Point defects in crystals that contain zirconium: change in volume per atom and distance to the site's neighbours

Values of change in volume per atom and distance to the site's neighbours for 9 point defects in crystals that contain zirconium are given below. They were computed with MACE using MACE-MPA-0.

| crystal | crystal structure | defect | change in volume (%) | mean distance to neighbours (Å) |
|---|---|---|---|---|
| ZrTi4N5 | Immm | 25% Bi | 15.20 | 2.473 |
| Zr3CN2 | C2/m | S-doped, cell of 24 atoms | 3.33 | 2.489 |
| ZrO2 | P2_1/c | 25% Lu | 2.75 | 2.258 |
| Zr2Hf2NbN5 | R3m | P-doped, cell of 40 atoms | 1.91 | 2.423 |
| ZrSiO4 | I4_1/amd | Y-doped, cell of 48 atoms | 1.64 | 2.338 |
| ZrTiN2 | R-3m | B-doped, cell of 32 atoms | 0.93 | 2.248 |
| Zr2CN | P4/mmm | O-doped, cell of 32 atoms | 0.11 | 2.381 |
| Zr4AlPb | P-6m2 | Hf-doped, cell of 36 atoms | -0.16 | 3.113 |
| ZrSiS | P4/nmm | O-doped, cell of 24 atoms | -2.03 | 2.576 |

The largest value of change in volume per atom belongs to ZrTi4N5 with 25% Bi (15.20 %), the smallest to O-doped ZrSiS (-2.03 %). Across the listed crystals, distance to the site's neighbours and change in volume per atom vary without a clear connection.